Lattice parameter c and density of states near the Fermi level of crystals of space group R-3c

For 8 crystals of space group R-3c, the lattice parameter c and density of states near the Fermi level were calculated with PBE in the unnamed code, and the results are collected below.

```
crystal  c (Å)  DOS within 0.2 eV of the Fermi level (states/eV per atom)
ScFeO3   12.31                                                        0.5
ScMnO3   13.02                                                        0.1
LaNiO3   13.11                                                        0.3
LaCoO3   13.12                                                        0.8
CoF3     13.14                                                        1.1
LaFeO3   13.30                                                        0.5
Fe2O3    13.31                                                        0.8
V2O3     14.16                                                        0.9
```

The lattice parameter c and the density of states near the Fermi level largely go together: a larger lattice parameter c usually comes with a higher density of states near the Fermi level. Not every pair fits, however. Compared with LaCoO3, LaFeO3 has the larger lattice parameter c, 13.30 Å against 13.12 Å, and still its density of states near the Fermi level of 0.5 states/eV per atom is lower than the 0.8 states/eV per atom of LaCoO3. The comparison of LaNiO3 with LaCoO3 shows that a similar lattice parameter c (13.11 Å and 13.12 Å) does not imply a similar density of states near the Fermi level (0.3 states/eV per atom and 0.8 states/eV per atom).